**Band gap, electron affinity and ionisation energy of films with (001) faces**

In this example, 10 films with (001) faces are compared. Their band gap, electron affinity and ionisation energy were calculated with TPSS, using VASP 6.6.1. For the relaxation of the crystal structures, which was done before these calculations, r2SCAN had been used.

| crystal | crystal structure | film | band gap (eV) | electron affinity (eV) | ionisation energy (eV) |
|---|---|---|---|---|---|
| NaSbO2(001) | C2/c | 8.7 Å | 1.98 | 2.604 | 4.58 |
| MgTe(001) | rock salt | 9.0 Å | 0.77 | 4.299 | 5.06 |
| HfO2(001) | rutile | 8.0 Å | 3.46 | 1.698 | 5.15 |
| AgCl(001) | rock salt | 8.2 Å | 1.26 | 4.164 | 5.43 |
| SrZrO3(001) | Pnma | 8.6 Å | 3.69 | 2.042 | 5.73 |
| NaI(001) | rock salt | 12.8 Å | 4.09 | 1.949 | 6.04 |
| TaNO(001) | P2_1/c | 5.2 Å | 1.98 | 4.439 | 6.42 |
| BeO(001) | P4_2/mnm | 5.4 Å | 5.58 | 1.470 | 7.05 |
| CsReO4(001) | I4_1/amd | 14.7 Å | 4.30 | 3.074 | 7.38 |
| SiO2(001) | P4_12_12 | 8.9 Å | 4.03 | 4.033 | 8.06 |

Of all crystals in the table, SiO2(001) has the highest ionisation energy, 8.06 eV, while NaSbO2(001) has the lowest ionisation energy, 4.58 eV. As a rule, crystals with a higher ionisation energy are seen to have a larger band gap as well, although there are exceptions. An exception to this tendency is formed by TaNO(001) and SrZrO3(001). The ionisation energy of TaNO(001) is higher (6.42 eV against 5.73 eV), yet its band gap (1.98 eV) is smaller than that of SrZrO3(001) (3.69 eV).